### A look at formation energy, band gap and volume per atom in crystals that contain sodium

For 15 crystals that contain sodium, the formation energy, band gap and volume per atom listed here come from calculations with PBE, carried out in GPAW. The mean atomic mass does not come from the calculations at all but simply from the composition in the formula.

<table>
<tr><th>crystal</th><th>formation energy (eV/atom)</th><th>band gap (eV)</th><th>volume per atom (Å³)</th><th>mean atomic mass (u)</th></tr>
<tr><td>Na7W (Pm-3)</td><td>0.84</td><td>0.00</td><td>29.3</td><td>43</td></tr>
<tr><td>NaSbP2 (Fd-3m)</td><td>0.81</td><td>0.00</td><td>46.9</td><td>52</td></tr>
<tr><td>NaZn2CuH6 (Fm-3m)</td><td>0.33</td><td>0.00</td><td>9.3</td><td>22</td></tr>
<tr><td>NaCuPdH4 (I-4m2)</td><td>0.05</td><td>0.00</td><td>10.3</td><td>28</td></tr>
<tr><td>NaLi3C4 (Pmm2)</td><td>0.04</td><td>3.33</td><td>13.5</td><td>11</td></tr>
<tr><td>NaCuSn (P6_3/mmc)</td><td>-0.03</td><td>0.00</td><td>20.3</td><td>68</td></tr>
<tr><td>Na2Al2SiGe (P4mm)</td><td>-0.15</td><td>0.00</td><td>21.4</td><td>33</td></tr>
<tr><td>RbNaAu2 (Heusler)</td><td>-0.17</td><td>0.00</td><td>30.4</td><td>126</td></tr>
<tr><td>NaYInAg (P4mm)</td><td>-0.21</td><td>0.00</td><td>25.4</td><td>84</td></tr>
<tr><td>NaLaGa8 (C2/m)</td><td>-0.32</td><td>0.00</td><td>21.1</td><td>72</td></tr>
<tr><td>NaInCuS3 (Imm2)</td><td>-0.38</td><td>0.00</td><td>20.3</td><td>50</td></tr>
<tr><td>Rb2Na2PCl (R-3m)</td><td>-0.64</td><td>0.00</td><td>39.5</td><td>47</td></tr>
<tr><td>Cs5NaSe3 (P-62m)</td><td>-0.96</td><td>1.18</td><td>48.1</td><td>103</td></tr>
<tr><td>Na2SrSnO4 (P-6m2)</td><td>-1.74</td><td>0.42</td><td>16.5</td><td>40</td></tr>
<tr><td>Na2SO4 (Fddd)</td><td>-1.78</td><td>4.99</td><td>13.2</td><td>20</td></tr>
</table>

The largest volume per atom in the table belongs to Cs5NaSe3, at 48.1 Å³, while NaZn2CuH6 sits at the other end with 9.3 Å³. In most cases, the crystals with the larger volume per atom are also the ones with the higher mean atomic mass. The trend does not always hold. Na7W has a larger volume per atom than NaCuSn (29.3 Å³ against 20.3 Å³), yet its mean atomic mass is lower: 43 u compared with 68 u. Averaged over the 4 crystals that contain copper, the volume per atom comes to 15.1 Å³. The remaining crystals average 27.8 Å³.

The volumes from PBE are generally slightly larger than measured values, and the densities slightly smaller as a result.